### Volumes per atom of crystals of three elements

The table holds calculated volumes per atom of 10 crystals of three elements. Method: r2SCAN+rVV10+SOC. Program: the unnamed code. No calculation is needed for the mean atomic mass. The formula gives it.

```
crystal   structure  mean atomic mass (u)  volume per atom (Å³)
Hf5TiTe6      P-62m                 142.2                 22.83
ZrHfS4         P2/m                  66.3                 22.59
HfTiTe2       P-62m                 120.4                 22.22
ZrTaN        P4/nmm                  95.4                 14.34
CaSnO3          R-3                  41.4                 13.25
NiPdSi2        Pmm2                  55.3                 12.70
TaNbN2          P-6                  75.5                 11.36
AlGa2N3        Imm2                  34.7                 10.99
Ti3C2N       I4/mmm                  30.3                  9.85
Ti4CN3       I4/mmm                  30.7                  9.58
```

Crystals with a larger volume per atom mostly have a higher mean atomic mass as well. ZrHfS4 and ZrTaN break the trend. The volume per atom is larger for ZrHfS4 (22.59 Å³) than for ZrTaN (14.34 Å³). The mean atomic mass is lower for ZrHfS4 (66.3 u) than for ZrTaN (95.4 u). CaSnO3 and TaNbN2 likewise do not follow the tendency. For CaSnO3, the volume per atom is 13.25 Å³. For TaNbN2, it is 11.36 Å³. The mean atomic mass is 41.4 u for CaSnO3 and 75.5 u for TaNbN2. So CaSnO3 has the larger volume per atom, but its mean atomic mass is lower. The volume per atom is largest for Hf5TiTe6 (22.83 Å³) and smallest for Ti4CN3 (9.58 Å³).